The Poisson's ratios of crystals of space group Fm-3m that contain tungsten

Calculations with PET-MAD-S 1.6 in UPET have given us the Poisson's ratios of 8 crystals of space group Fm-3m that contain tungsten, which are set out in the table below. No calculation stands behind the mean atomic mass, which we obtained from the formula of each crystal.

```
crystal	Poisson's ratio	mean atomic mass (u)
Cs2WCl6	0.252	73.6
TaW3	0.283	183.1
Ba2MgWS6	0.283	67.5
NbW3	0.286	161.1
LiInW2O6	0.303	58.5
Rb2WCl6	0.328	63.1
Ta3W	0.379	181.7
Nb3W	0.403	115.6
```

Within this set, the Poisson's ratio does not follow the mean atomic mass in any recognisable way. Although the mean atomic mass of TaW3 (183.1 u) is very close to that of Ta3W (181.7 u), the two differ clearly in Poisson's ratio, with 0.283 against 0.379. The Poisson's ratio ranges from 0.252 for Cs2WCl6 up to 0.403 for Nb3W.